The maximum atomic spin moment and density of states near the Fermi level in this table belong to 8 point defects in crystals that contain iron and result from calculations with LDA (VWN) in FLEUR MaX-R8.1. The structures come from an earlier relaxation with PBEsol, not with the method used here.

```
crystal,crystal structure,defect,max. spin moment of an atom (μB),DOS within 0.4 eV of the Fermi level (states/eV per atom)
FePd3,Cu3Au type,25% Ni,3.205,1.187
Fe5Ni3,C222,"20% Zn, +2% biaxial strain in the (001) plane",2.493,1.060
Fe3Co,R-3m,20% Ni,2.357,0.999
Fe2Ni3Pt3,P4mm,16.7% Au,2.978,1.049
Fe3Ni8Pt,Pmmm,12.5% Co,2.813,0.915
FeNi6Pt,Fm-3m,"Au-doped, cell of 32 atoms",2.917,1.216
FeNiPt,P3m1,25% Ga,2.615,1.027
Fe,bcc,12.5% Ta,2.349,0.820
```

The density of states near the Fermi level ranges from 0.820 states/eV per atom for Fe with 12.5% Ta up to 1.216 states/eV per atom for Au-doped FeNi6Pt. You can see a tendency for the maximum atomic spin moment to be larger where the density of states near the Fermi level is higher. Compare Fe5Ni3 with 20% Zn and Fe3Ni8Pt with 12.5% Co: the density of states near the Fermi level is 1.060 states/eV per atom for Fe5Ni3 with 20% Zn and 0.915 states/eV per atom for Fe3Ni8Pt with 12.5% Co, while the maximum atomic spin moment is 2.493 μB and 2.813 μB. So Fe5Ni3 with 20% Zn has the higher density of states near the Fermi level but a smaller maximum atomic spin moment.